This brief records the ionisation energy and minimum direct gap calculated for 9 films that contain strontium. All values came from HSE06@PBE calculations run in GPAW. The geometries came from an earlier relaxation with r2SCAN.

| crystal | crystal structure | film | ionisation energy (eV) | minimum direct gap (eV) |
|---|---|---|---|---|
| Sr3P4(010) | Fdd2 | 4.3 Å | 3.59 | 2.031 |
| Sr4MgZnN4(100) | Cmmm | 5.4 Å | 3.71 | 1.151 |
| SrTe(001) | – | 13 Å, Sr at the surface | 5.00 | 2.680 |
| SrH2(001) | Pnma | 10.8 Å | 5.05 | 4.026 |
| Sr2HfSiO6(110) | Fm-3m | 5.5 Å | 5.89 | 3.037 |
| SrHBr(100) | P4/nmm | 6.3 Å | 6.02 | 4.764 |
| SrZrO3(001) | Pnma | 5.8 Å | 6.55 | 4.856 |
| SrBi2O6(11-20) | P-31m | 8.4 Å | 8.25 | 2.304 |
| SrCl2(100) | Pnnm | 13.2 Å | 8.48 | 6.385 |

Crystals with a higher ionisation energy mostly had a larger minimum direct gap as well. SrBi2O6(11-20) (ionisation energy 8.25 eV, minimum direct gap 2.304 eV) and SrH2(001) (ionisation energy 5.05 eV, minimum direct gap 4.026 eV) did not fit: the crystal with the higher ionisation energy had the smaller minimum direct gap. Across the table, the minimum direct gap ranged from 1.151 eV for Sr4MgZnN4(100) to 6.385 eV for SrCl2(100).